## Crystals of space group Pnma compared by mean nearest-neighbour distance and formation energy

The table lists the mean nearest-neighbour distance and formation energy of 10 crystals of space group Pnma. All values were calculated with MACE-MPA-0 in MACE 0.3.16.

```
crystal  mean nearest-neighbour distance (Å)  formation energy (eV/atom)
CaCO3                                   1.51                       -2.45
SiO2                                    1.66                       -2.79
MgAl2O4                                 1.87                       -2.98
TaNiB2                                  2.00                       -0.65
SrMgO2                                  2.15                       -2.75
NiGe                                    2.35                       -0.31
PdSi                                    2.46                       -0.55
PdGe                                    2.52                       -0.46
MoSiGe                                  2.55                       -0.22
PdSn                                    2.70                       -0.53
```

For formation energy, MoSiGe stands at the top with -0.22 eV/atom. MgAl2O4 stands at the bottom with -2.98 eV/atom. Mean nearest-neighbour distance and formation energy mostly rise together. A larger mean nearest-neighbour distance usually comes with a higher formation energy. Compare MgAl2O4 with CaCO3. The mean nearest-neighbour distance of MgAl2O4 is larger, at 1.87 Å against 1.51 Å. But its formation energy is lower, at -2.98 eV/atom against -2.45 eV/atom. In the series PdSi -0.55 eV/atom, PdGe -0.46 eV/atom, PdSn -0.53 eV/atom, one element moves down its group. The formation energy does not change in one direction.